### Computed work function, mean nearest-neighbour distance and surface energy in films that contain carbon

For 9 films that contain carbon I calculated the work function, mean nearest-neighbour distance and surface energy with PBEsol, using VASP. The results are in the table.

<table>
<tr><th>crystal</th><th>crystal structure</th><th>film</th><th>work function (eV)</th><th>mean nearest-neighbour distance (Å)</th><th>surface energy (J/m²)</th></tr>
<tr><td>Sr2AuC(001)</td><td>Cmcm</td><td>12.5 Å</td><td>2.93</td><td>2.67</td><td>0.569</td></tr>
<tr><td>Zr5C2N3(100)</td><td>C2/m</td><td>14.6 Å</td><td>2.66</td><td>2.22</td><td>2.069</td></tr>
<tr><td>TiTaC2(110)</td><td>P4/mmm</td><td>6.6 Å</td><td>3.73</td><td>2.13</td><td>1.766</td></tr>
<tr><td>Ti2NbCN2(001)</td><td>Immm</td><td>18.3 Å</td><td>3.29</td><td>2.10</td><td>2.696</td></tr>
<tr><td>Ti3CN2(001)</td><td>I4/mmm</td><td>19.1 Å</td><td>3.05</td><td>2.09</td><td>1.327</td></tr>
<tr><td>TaNb2C3(10-10)</td><td>P-3m1</td><td>8.2 Å</td><td>4.13</td><td>2.08</td><td>3.491</td></tr>
<tr><td>Ta2NbC3(10-10)</td><td>P-3m1</td><td>5.4 Å</td><td>4.32</td><td>2.04</td><td>3.635</td></tr>
<tr><td>Fe2C(001)</td><td>Pnnm</td><td>7.0 Å</td><td>4.61</td><td>1.87</td><td>2.974</td></tr>
<tr><td>SiC3(11-20)</td><td>R3m</td><td>8.5 Å</td><td>4.97</td><td>1.58</td><td>2.178</td></tr>
</table>

The mean nearest-neighbour distance ranged from 1.58 Å for SiC3(11-20) up to 2.67 Å for Sr2AuC(001). Crystals with a larger mean nearest-neighbour distance mostly had a smaller work function. This did not hold for TiTaC2(110) compared with Ti3CN2(001). With a larger mean nearest-neighbour distance of 2.13 Å against 2.09 Å, TiTaC2(110) still had a larger work function, 3.73 eV against 3.05 eV. Similar mean nearest-neighbour distance did not mean similar work function here: Ti3CN2(001) and TaNb2C3(10-10) had 2.09 Å and 2.08 Å, but 3.05 eV and 4.13 eV.